## Results for crystals of space group I4mm: elastic constant C12, Young's modulus and elastic constant C11

This table collects elastic constant C12, Young's modulus and elastic constant C11 for 17 crystals of space group I4mm, all obtained from PET-OMat-S calculations in UPET 0.3.1.

<table>
<tr><th>crystal</th><th>C12 (GPa)</th><th>Young's modulus (GPa)</th><th>C11 (GPa)</th></tr>
<tr><td>SrZn3Ga</td><td>13.7</td><td>50.62</td><td>78.57</td></tr>
<tr><td>SrAg2BiP</td><td>24.3</td><td>44.59</td><td>78.66</td></tr>
<tr><td>CaZn3Ga</td><td>37.5</td><td>53.17</td><td>79.62</td></tr>
<tr><td>BaZn3Ga</td><td>13.1</td><td>47.88</td><td>80.02</td></tr>
<tr><td>Cu2AgAuSn2</td><td>57.5</td><td>69.76</td><td>101.39</td></tr>
<tr><td>NdIrGe3</td><td>73.5</td><td>101.74</td><td>147.01</td></tr>
<tr><td>Fe2Co2Au3</td><td>119.3</td><td>102.34</td><td>188.46</td></tr>
<tr><td>InFeMo</td><td>93.5</td><td>155.74</td><td>204.91</td></tr>
<tr><td>Mn2Co3Ni2</td><td>-26.4</td><td>215.40</td><td>257.75</td></tr>
<tr><td>NbNiWSi6</td><td>129.0</td><td>208.32</td><td>280.11</td></tr>
<tr><td>CoNiPd</td><td>85.1</td><td>212.36</td><td>316.54</td></tr>
<tr><td>YSc3In3N7</td><td>61.7</td><td>268.59</td><td>325.47</td></tr>
<tr><td>WSiGe</td><td>137.4</td><td>335.06</td><td>328.03</td></tr>
<tr><td>Hf2TiNb2C5</td><td>162.7</td><td>432.19</td><td>486.82</td></tr>
<tr><td>Ti2MoCN2</td><td>233.4</td><td>367.89</td><td>489.13</td></tr>
<tr><td>Ti2NbC2N</td><td>184.6</td><td>412.76</td><td>490.79</td></tr>
<tr><td>Ti2TaC2N</td><td>187.3</td><td>431.70</td><td>500.15</td></tr>
</table>

Most crystals with a higher elastic constant C11 also show a higher Young's modulus. One exception is Ti2NbC2N against Hf2TiNb2C5: Ti2NbC2N has the higher elastic constant C11 (490.79 GPa against 486.82 GPa), yet its Young's modulus is lower (412.76 GPa against 432.19 GPa).